A table of electronic permittivity, effective electron mass and band gap for crystals of space group I-42m

Here we summarize PBEsol calculations in the unnamed code of the electronic permittivity, effective electron mass and band gap for 13 crystals of space group I-42m. The mean atomic mass is not a result of the calculations. It follows directly from the formula.

```
crystal    electronic relative permittivity  mean atomic mass (u)  electron mass (mₑ)  band gap (eV)
Y2ScInF12                               2.1                    35                0.96           5.50
BaCaZr2O6                               4.8                    46                0.98           3.73
BaSrZr2O6                               4.8                    50                0.71           3.54
BeAl2SiN4                               4.6                    18                0.37           3.28
BaNa2SiS4                               4.4                    42                0.48           2.84
Na3NbO8                                 2.9                    24                2.21           2.75
KHf2BiO6                                5.9                    70                0.46           2.38
Mg2AlAgS4                               5.0                    39                0.23           2.33
KMg2InS4                                4.7                    41                0.25           2.29
Be2GaCuS4                               6.7                    35                0.50           2.09
Mg2GaAgS4                               5.4                    44                0.21           2.04
Mg2InAgS4                               5.6                    50                0.20           1.62
Sc2CuAgS4                               7.8                    49                1.34           1.37
```

Of all the crystals listed, Sc2CuAgS4 has the highest electronic permittivity (7.8) and Y2ScInF12 the lowest (2.1). As a rule, the band gap is smaller where the electronic permittivity is higher, with some exceptions. One exception is BaCaZr2O6, with an electronic permittivity of 4.8 and a band gap of 3.73 eV, compared with Na3NbO8, with an electronic permittivity of 2.9 and a band gap of 2.75 eV. Its electronic permittivity is higher, but its band gap is larger. Along Mg2AlAgS4 5.0, Mg2GaAgS4 5.4, Mg2InAgS4 5.6, where one element moves down its group and the rest stays the same, the electronic permittivity goes up at every step. If we split the table, the 7 crystals that contain sulfur come to a mean electronic permittivity of 5.7, compared with 4.2 for the remaining ones.

Band gaps calculated with PBEsol are usually smaller than measured ones.